Calculated band gap and electron affinity of films with (010) faces that contain phosphorus

This table covers 15 films with (010) faces that contain phosphorus. For each one it gives the band gap and electron affinity. We calculated these with PBE, using GPAW 26.7.0.

\begin{tabular}{lrrrr}
\hline
crystal & crystal structure & film & band gap (eV) & electron affinity (eV) \\
\hline
AlIn4SbP4(010) & Cm & 4.2 Å & 1.73 & 3.642 \\
Al3SbAsP(010) & Imm2 & 4.1 Å & 1.37 & 3.656 \\
P2Te3(010) & Pnma & 3.8 Å & 1.21 & 3.784 \\
Al3AsP2(010) & Imm2 & 11.8 Å & 1.08 & 4.402 \\
In5As2P3(010) & Cm & 8.6 Å & 1.03 & 4.069 \\
Al3As2P(010) & Imm2 & 18.0 Å & 1.02 & 4.259 \\
ZnSnAsP(010) & Cc & 4.1 Å & 0.99 & 4.234 \\
Al2AsP(010) & Cm & 9.9 Å & 0.92 & 4.585 \\
Al6SbAs4P(010) & Cm & 18.4 Å & 0.84 & 4.336 \\
In4SbAsP2(010) & Cm & 10.9 Å & 0.73 & 4.178 \\
AlIn2As2P(010) & Cm & 6.3 Å & 0.61 & 4.595 \\
Al4InAs2P3(010) & Cm & 6.0 Å & 0.49 & 4.939 \\
Al2GaAs2P(010) & Cm & 6.0 Å & 0.40 & 4.861 \\
CoP2(010) & P2\_1/c & 5.5 Å & 0.37 & 4.820 \\
AlGa2As2P(010) & Imm2 & 6.0 Å & 0.35 & 4.763 \\
\hline
\end{tabular}

Crystals with a larger electron affinity mostly have a smaller band gap. This is a trend, not a strict rule. Al3AsP2(010) does not fit the trend when compared with In4SbAsP2(010). It has the larger electron affinity of the two (4.402 eV and 4.178 eV). However, its band gap is larger (1.08 eV and 0.73 eV). Of all the crystals, AlIn4SbP4(010) has the largest band gap (1.73 eV). AlGa2As2P(010) has the smallest band gap (0.35 eV).